For 9 crystals of two elements, the Fermi velocity and formation energy were calculated with PBE+D3 using CP2K 2026.2. The results are tabulated below.

| crystal | structure | mean Fermi velocity (×10⁵ m/s) | formation energy (eV/atom) |
|---|---|---|---|
| LuS | rock salt | 9.49 | -2.0152 |
| Ga2Au | antifluorite | 11.11 | -0.2473 |
| CsO2 | I4/mmm | 0.80 | -0.8703 |
| BP | rock salt | 10.89 | 0.5645 |
| CuBi | NiAs type | 8.68 | 0.1438 |
| NaSb | zinc blende | 3.26 | 0.6442 |
| InAs | P4/mmm | 10.77 | 0.1026 |
| InAu | CsCl type | 10.55 | -0.0895 |
| SiC | Pmma | 8.56 | 0.5143 |

The formation energy and the Fermi velocity showed no evident connection across these crystals. Of all entries, Ga2Au gave the highest Fermi velocity (11.11 ×10⁵ m/s) and CsO2 the lowest (0.80 ×10⁵ m/s).